# Volume per atom and density in a set of crystals that contain erbium

The table below gives the volume per atom and density of 15 crystals that contain erbium, calculated with PBE in VASP. The column for mean atomic mass needs no calculation, since the formula determines it.

| crystal | structure | volume per atom (Å³) | density (g/cm³) | mean atomic mass (u) |
|---|---|---|---|---|
| ErOs | rock salt | 21.54 | 13.78 | 179 |
| Er4Br | I4/mmm | 32.69 | 7.61 | 150 |
| Ba4Er | R3m | 57.66 | 4.13 | 143 |
| Ba4Er | Pm-3m | 63.21 | 3.77 | 143 |
| Ba4Er | I-43m | 64.09 | 3.71 | 143 |
| Cs4ErTe | R-3m | 71.89 | 3.18 | 138 |
| ErNb2 | P6/mmm | 21.59 | 9.05 | 118 |
| ErSc2Sb3 | P3m1 | 37.67 | 4.57 | 104 |
| Sr4Er | R-3m | 56.25 | 3.06 | 104 |
| Rb4ErP | F-43m | 48.55 | 3.08 | 90 |
| ErBe | NiAs type | 21.63 | 6.77 | 88 |
| ErH | NiAs type | 15.16 | 9.22 | 84 |
| BaErO4 | F-43m | 12.88 | 7.92 | 61 |
| ErAlF2 | P4/mmm | 20.16 | 4.78 | 58 |
| K3ErC2 | P-3m1 | 30.04 | 2.84 | 51 |

In most cases, a crystal whose density is higher has a smaller volume per atom. One exception is Ba4Er (R3m). Its density of 4.13 g/cm³ is higher than the 2.84 g/cm³ of K3ErC2, but its volume per atom, 57.66 Å³, is larger than that of K3ErC2, 30.04 Å³. Although Ba4Er (R3m) has more volume per atom than K3ErC2, it is denser. Its mean atomic mass, 143 u compared with 51 u, more than makes up for the extra room, since density is mass divided by volume per atom. At 13.78 g/cm³, the density of ErOs is the highest in the set. At the other end is K3ErC2, with 2.84 g/cm³.

The densities here are likely slightly too low, since PBE usually gives volumes slightly larger than measured.